Calculations with HSE06@PBE in GPAW 26.7.0 give the ionisation energy, band gap and electron affinity for each of the 9 films with (10-10) faces in the table. The structures used here come from an earlier relaxation with r2SCAN.

| crystal | crystal structure | film | ionisation energy (eV) | band gap (eV) | electron affinity (eV) |
|---|---|---|---|---|---|
| BeS(10-10) | wurtzite | 11.8 Å | 7.011 | 4.5 | 2.50 |
| AlN(10-10) | wurtzite | 10.8 Å | 6.539 | 4.0 | 2.58 |
| MgTe(10-10) | P6_422 | 10.3 Å | 6.018 | 2.7 | 3.35 |
| ZnSe(10-10) | wurtzite | 13.8 Å | 6.327 | 2.6 | 3.69 |
| AlP(10-10) | wurtzite | 10.0 Å | 6.149 | 2.6 | 3.52 |
| NaLaTe2(10-10) | R-3m | 7.9 Å | 5.623 | 2.6 | 3.03 |
| AlAs(10-10) | wurtzite | 7.0 Å | 5.816 | 2.4 | 3.46 |
| ZnTe(10-10) | P6_3mc | 11.1 Å | 5.619 | 2.1 | 3.49 |
| InP(10-10) | wurtzite | 10.8 Å | 5.535 | 1.6 | 3.90 |

The electron affinity ranges from 2.50 eV for BeS(10-10) to 3.90 eV for InP(10-10). On the whole, the band gap and the electron affinity move in opposite directions: where the band gap is larger, the electron affinity is mostly smaller. The trend does not hold for ZnSe(10-10) and AlAs(10-10). Although ZnSe(10-10) has the larger band gap, 2.6 eV compared with 2.4 eV, its electron affinity of 3.69 eV is larger than that of AlAs(10-10), 3.46 eV.